### Results for crystals of four elements: maximum zone-centre phonon frequency without LO shift, minimum optical phonon frequency and volume per atom

For each of 11 crystals of four elements, the maximum zone-centre phonon frequency without LO shift, minimum optical phonon frequency and volume per atom were calculated with PBEsol using Quantum ESPRESSO 7.5 and are given in the table below.

| crystal | max. phonon at Γ, no LO shift (cm⁻¹) | min. optical phonon at Γ (cm⁻¹) | volume per atom (Å³) |
|---|---|---|---|
| YBi2ClO4 (P4/mmm) | 534.92 | 57 | 16.35 |
| ScAl2InN4 (I-4) | 674.58 | 185 | 12.45 |
| Zn2CdHgTe4 (Cm) | 178.86 | 22 | 31.11 |
| SrMg2CO (P3m1) | 498.89 | 128 | 15.43 |
| ZrCu2WO6 (R-3) | 802.13 | 49 | 11.14 |
| Hf2TiC2N (P-3m1) | 670.91 | 107 | 11.25 |
| Hf2NbCN2 (I4mm) | 609.35 | 130 | 11.35 |
| Ba2NaBrO6 (Fm-3m) | 651.86 | 105 | 13.72 |
| AlGaSbAs (R3m) | 354.89 | 50 | 25.65 |
| Ca2TiPbO6 (Fm-3m) | 837.19 | -240 | 12.92 |
| Al3NiRhRu (P4mm) | 396.76 | 122 | 12.71 |

The maximum zone-centre phonon frequency without LO shift and the volume per atom tend to move in opposite directions. Where the maximum zone-centre phonon frequency without LO shift is higher, the volume per atom is mostly smaller. One exception is Ca2TiPbO6 against Hf2TiC2N: Ca2TiPbO6 has the higher maximum zone-centre phonon frequency without LO shift (837.19 cm⁻¹ against 670.91 cm⁻¹), yet its volume per atom is larger (12.92 Å³ against 11.25 Å³). Likewise, YBi2ClO4 and Al3NiRhRu do not follow the tendency: although the maximum zone-centre phonon frequency without LO shift of YBi2ClO4 (534.92 cm⁻¹) is higher than that of Al3NiRhRu (396.76 cm⁻¹), the volume per atom of YBi2ClO4 (16.35 Å³) is larger than that of Al3NiRhRu (12.71 Å³). Zn2CdHgTe4 has the largest volume per atom in the table, 31.11 Å³, and ZrCu2WO6 the smallest, 11.14 Å³. The table reports imaginary phonon frequencies as negative values. Any negative value therefore marks the structure as unstable in the form considered.